Listed below are the density and volume per atom of 15 crystals of four elements, as calculated with PBE+D3(BJ) using VASP 6.6.1.

\begin{tabular}{lrrr}
\hline
crystal & structure & density (g/cm³) & volume per atom (Å³) \\
\hline
HfNbSn2Se8 & Cm & 6.44 & 24.5 \\
Pt4Te3Se4S & P3m1 & 9.89 & 21.1 \\
Cu3TeS3Cl & R3m & 4.77 & 19.6 \\
W2Sn2Se7S & P3m1 & 7.55 & 21.8 \\
GaTlTeSe & P3m1 & 6.62 & 30.2 \\
GaAgSeO & R3m & 6.67 & 17.0 \\
NbVTeS3 & P3m1 & 5.27 & 19.3 \\
Ta3ReTe4S4 & Pm & 8.77 & 21.6 \\
Ga3In3Se4S2 & Cm & 5.02 & 25.7 \\
TiMoTe3S & P3m1 & 6.69 & 23.1 \\
HfSnTe2S2 & P2/m & 6.34 & 26.9 \\
ZrSn4Se2S8 & P3m1 & 4.72 & 23.0 \\
In3CuAs2Se2 & P-4m2 & 5.61 & 26.5 \\
CdHg3I3Br5 & Pmm2 & 5.77 & 35.9 \\
GePbCS & P3m1 & 6.71 & 20.0 \\
\hline
\end{tabular}

Within this set, the volumes per atom and densities show no evident correlation. The density is given by the mean atomic mass divided by the volume per atom. With the mass in u and the volume in Å³, multiplication by 1.6605 gives the density in g/cm³. The density ranges from 4.72 g/cm³ for ZrSn4Se2S8 to 9.89 g/cm³ for Pt4Te3Se4S. It should be kept in mind that these calculations give no indication of whether all of the crystals can be prepared. Some of them exist only on paper.